## Computed net spin moment per atom, degree of spin polarisation near the Fermi level and formation energy for crystals of three elements

Calculations with PBE+D3(BJ) in GPAW 26.7.0 gave the net spin moment per atom, degree of spin polarisation near the Fermi level and formation energy of 6 crystals of three elements, which are collected in the table below.

\begin{tabular}{lrrrr}
\hline
crystal & structure & net moment per atom (μB) & degree of spin polarisation (\%) & formation energy (eV/atom) \\
\hline
HfVS4 & P-6m2 & 0.133 & 51.9 & -1.1619 \\
VMoSe4 & P-6m2 & 0.146 & 31.5 & -0.6886 \\
VSbS4 & P3m1 & 0.175 & 44.3 & -0.5120 \\
VAlS4 & P-6m2 & 0.200 & 34.8 & -0.7530 \\
VPtTe4 & P2/m & 0.271 & 45.7 & -0.2766 \\
V2Se2S & P-3m1 & 0.800 & 98.0 & -0.3995 \\
\hline
\end{tabular}

The formation energy and the net spin moment per atom generally rose together: a higher formation energy mostly went with a larger net spin moment per atom. One exception was VMoSe4, whose formation energy of −0.6886 eV/atom was higher than the −0.7530 eV/atom of VAlS4, while its net spin moment per atom, 0.146 μB, was smaller than that of VAlS4, 0.200 μB. No crystal in the table exceeded VPtTe4 in formation energy (−0.2766 eV/atom), and none fell below HfVS4 (−1.1619 eV/atom).